For each of 7 crystals that contain oxygen, the table shows the maximum zone-centre phonon frequency without LO shift and shear modulus. These figures were computed with SevenNet-0, using SevenNet 0.13.0.

| crystal | max. phonon at Γ, no LO shift (cm⁻¹) | shear modulus (GPa) |
|---|---|---|
| NbSO (Cmmm) | 496 | 50.92 |
| Na6BiSbO8 (P2) | 598 | 36.74 |
| Hf2FeNiO6 (R3) | 601 | 28.70 |
| Sr2TaFeO6 (P4/mmm) | 712 | 82.59 |
| Ba4HfSn3O12 (Im-3m) | 714 | 85.28 |
| YTi2AgO6 (Pmn2_1) | 738 | 49.22 |
| TiVO4 (Pmc2_1) | 916 | 19.09 |

Sorted by maximum zone-centre phonon frequency without LO shift, the crystals show no orderly pattern in their shear moduli. Ba4HfSn3O12 has the highest shear modulus in the table, 85.28 GPa. The lowest shear modulus belongs to TiVO4, at 19.09 GPa.